This brief covers 13 crystals that contain oxygen. Their band gap and effective electron mass, as listed in the table, were calculated with PBE in CP2K 2026.2. All calculations start from geometries previously relaxed with PBEsol.

<table>
<tr><th>crystal</th><th>band gap (eV)</th><th>electron mass (mₑ)</th></tr>
<tr><td>NbVMn2O7 (Cm)</td><td>0.48</td><td>2.04</td></tr>
<tr><td>YAgSO (R3m)</td><td>0.99</td><td>0.27</td></tr>
<tr><td>Ba2NbBiO6 (Pmm2)</td><td>1.24</td><td>1.53</td></tr>
<tr><td>ScBi3O6 (P3m1)</td><td>1.48</td><td>0.72</td></tr>
<tr><td>LiTa2AgO6 (R32)</td><td>2.12</td><td>0.63</td></tr>
<tr><td>Mg3ZnO4 (P3m1)</td><td>2.12</td><td>0.30</td></tr>
<tr><td>MgGeO3 (C2/m)</td><td>2.45</td><td>0.31</td></tr>
<tr><td>BaSrHfTiO6 (Pmm2)</td><td>2.59</td><td>0.67</td></tr>
<tr><td>YAl2InO6 (Cm)</td><td>3.02</td><td>0.36</td></tr>
<tr><td>Si3SnO8 (Immm)</td><td>3.44</td><td>0.34</td></tr>
<tr><td>Si3SnO8 (Fmm2)</td><td>3.56</td><td>0.81</td></tr>
<tr><td>Lu4ScAl2GaO12 (R3)</td><td>3.72</td><td>0.45</td></tr>
<tr><td>MgHf2ZnO6 (R3)</td><td>4.60</td><td>0.43</td></tr>
</table>

Of all entries, the effective electron mass is largest for NbVMn2O7, at 2.04 mₑ, and smallest for YAgSO, at 0.27 mₑ. The band gap and the effective electron mass of these crystals do not appear to be related in any systematic way.